### Point defects in crystals that contain magnesium and their maximum gap near the Fermi level and maximum atomic spin moment

The table holds 13 point defects in crystals that contain magnesium. It lists their maximum gap near the Fermi level and maximum atomic spin moment. Quantum ESPRESSO was used to compute these with PBEsol.

| crystal | crystal structure | defect | max. gap near the Fermi level (eV) | max. spin moment of an atom (μB) |
|---|---|---|---|---|
| MgSiO3 | Cmcm | Ga-doped, cell of 30 atoms | 4.5 | 0.09 |
| CaMg4O5 | R-3m | Ca vacancy, cell of 39 atoms | 4.3 | 0.22 |
| Mg3ZnF8 | Cmmm | F vacancy (site 3 of 3), cell of 23 atoms | 4.0 | 0.02 |
| MgF2 | P4_2/mnm | S-doped, −1% biaxial strain in the (001) plane, cell of 24 atoms | 3.7 | 0.48 |
| Mg2SiGeN4 | P2_1 | B-doped, cell of 32 atoms | 3.1 | 0.15 |
| MgZnSiO4 | Cm | B-doped, cell of 28 atoms | 2.6 | 0.20 |
| MgZnO2 | Cm | Mg vacancy (site 1 of 2), cell of 35 atoms | 2.0 | 0.30 |
| Mg2SiSnN4 | I-4 | In-doped, +3% biaxial strain in the (001) plane, cell of 32 atoms | 1.7 | 0.10 |
| Mg3Zn2O5 | C2/m | Cu-doped, cell of 30 atoms | 1.5 | 0.60 |
| Mg3Al2O6 | R3m | 16.7% N | 1.4 | 0.72 |
| MgCdSeS | R3m | P-doped, cell of 28 atoms | 1.2 | 0.31 |
| MgZn2O3 | Cm | Cu-doped, cell of 36 atoms | 0.7 | 0.58 |
| Mg3Zn3Se4S2 | P-4m2 | 16.7% Fe | 0.6 | 3.12 |

- The maximum gap near the Fermi level mostly falls as the maximum atomic spin moment grows. A few crystals may break this pattern.
- Compare S-doped MgF2 with In-doped Mg2SiSnN4. The maximum atomic spin moment is larger for S-doped MgF2, at 0.48 μB against 0.10 μB. The maximum gap near the Fermi level of S-doped MgF2, 3.7 eV, is nevertheless larger than that of In-doped Mg2SiSnN4, 1.7 eV.
- The maximum gap near the Fermi level ranges from 0.6 eV to 4.5 eV. The low end is Mg3Zn3Se4S2 with 16.7% Fe. The high end is Ga-doped MgSiO3.